Using PET-OMat-S as implemented in UPET, we computed the formation energy, Young's modulus and elastic constant C33 of 12 crystals that contain tantalum. The table below summarizes these values.

```
crystal,structure,formation energy (eV/atom),Young's modulus (GPa),C33 (GPa)
Ta2NbVSi2,P3m1,0.03,101.5,233.33
ZrTaGe2,R-3m,-0.35,115.2,150.65
TaNbSi2,P4/mmm,-0.14,115.5,323.93
TaAl10Co,R-3,-0.13,137.8,200.94
TaAgN2,R-3m,-0.52,138.6,376.18
Zr2TaP3,I4/mmm,-1.04,182.2,348.87
TaNbC,P-3m1,-0.57,254.9,419.46
TaNb3Mo2C3,P3m1,-0.41,269.4,404.19
Ta2VMoSi8,P4/mmm,-0.41,307.7,382.42
TaV5Si2C4,P-3m1,-0.56,331.2,348.74
TaNbCr2N2,P4mm,-0.73,384.2,491.98
Ta2NbV3N6,P-6,-1.08,400.6,624.38
```

Crystals with a higher Young's modulus tend to have a higher elastic constant C33 as well. The trend does not hold for TaV5Si2C4 and TaNbC. Although the Young's modulus of TaV5Si2C4, 331.2 GPa, is higher than that of TaNbC, 254.9 GPa, its elastic constant C33 is lower, at 348.74 GPa against 419.46 GPa.